Computed band gaps for crystals that contain gallium

For 11 crystals that contain gallium, the table gives the band gaps obtained from PBEsol calculations in SIESTA. Before these calculations, all structures were relaxed with PBE. The mean atomic mass is not a calculated result but follows from the formula.

| crystal | band gap (eV) | mean atomic mass (u) |
|---|---|---|
| GaInSb2 (Cm) | 0.00 | 107.02 |
| Ga4In3Sb4As3 (R3m) | 0.00 | 95.37 |
| GaInSbAs (P3m1) | 0.00 | 95.31 |
| GaRu2P (P2_1) | 0.00 | 75.71 |
| Ga3As2P (Cc) | 0.68 | 65.00 |
| GaInP2 (P3m1) | 0.49 | 61.62 |
| Ga3In2P5 (I-4m2) | 0.97 | 59.37 |
| Zr3TiAl3Ga (Pm) | 0.00 | 59.03 |
| Al3GaPN3 (P6_3mc) | 1.04 | 27.96 |
| GaPO4 (P3_121) | 4.27 | 27.45 |
| GaPO4 (C222_1) | 4.30 | 27.45 |

Although the mean atomic mass of Al3GaPN3 (27.96 u) is close to that of GaPO4 (C222_1) (27.45 u), the band gaps are clearly apart, 1.04 eV and 4.30 eV. The mean atomic mass and the band gap tend to move in opposite directions: crystals with a higher mean atomic mass mostly show a smaller band gap. Compare Ga3As2P and Zr3TiAl3Ga. Although the mean atomic mass of Ga3As2P is higher (65.00 u against 59.03 u), its band gap (0.68 eV) is larger than the 0.00 eV of Zr3TiAl3Ga. Averaged over the 7 crystals that contain phosphorus, the band gap comes to 1.68 eV. For the others the mean is 0.00 eV.

Calculations of this kind do not show whether all of these crystals can be made, and some exist only on paper.